Substitution energy and density of states near the Fermi level for a set of arsenic-doped crystals

For 8 arsenic-doped crystals, the substitution energy and density of states near the Fermi level were calculated with r2SCAN+D3(BJ) using VASP. The results are collected in the following table.

| crystal | crystal structure | defect | substitution energy (eV) | DOS within 0.4 eV of the Fermi level (states/eV per atom) |
|---|---|---|---|---|
| NbS2 | CdI2 type | As-doped, cell of 27 atoms | 1.6 | 0.51 |
| ZrPt2Se6 | P-3m1 | As-doped, cell of 36 atoms | 0.6 | 0.18 |
| Sn2TeSeS2 | Cm | As-doped, cell of 24 atoms | 1.7 | 0.24 |
| TaMoS4 | Pmmn | As-doped, cell of 24 atoms | 2.5 | 0.44 |
| W2Mo2Te5Se3 | Pm | As-doped, cell of 24 atoms | 0.6 | 0.28 |
| W3MoTe4S4 | Pm | As-doped, cell of 24 atoms | 1.5 | 0.23 |
| HfWTe2Se2 | P-6m2 | As-doped, cell of 24 atoms | 0.6 | 0.36 |
| ZrPtSe2S2 | P3m1 | As-doped, cell of 24 atoms | 2.5 | 0.18 |

The density of states near the Fermi level and the substitution energy do not appear to be related in any clear way here. For the 5 entries that contain sulfur, the substitution energy averages 2.0 eV. The remaining entries average 0.6 eV.

Only neutral defects are considered, and the pure elements serve as the reservoir for the atoms exchanged.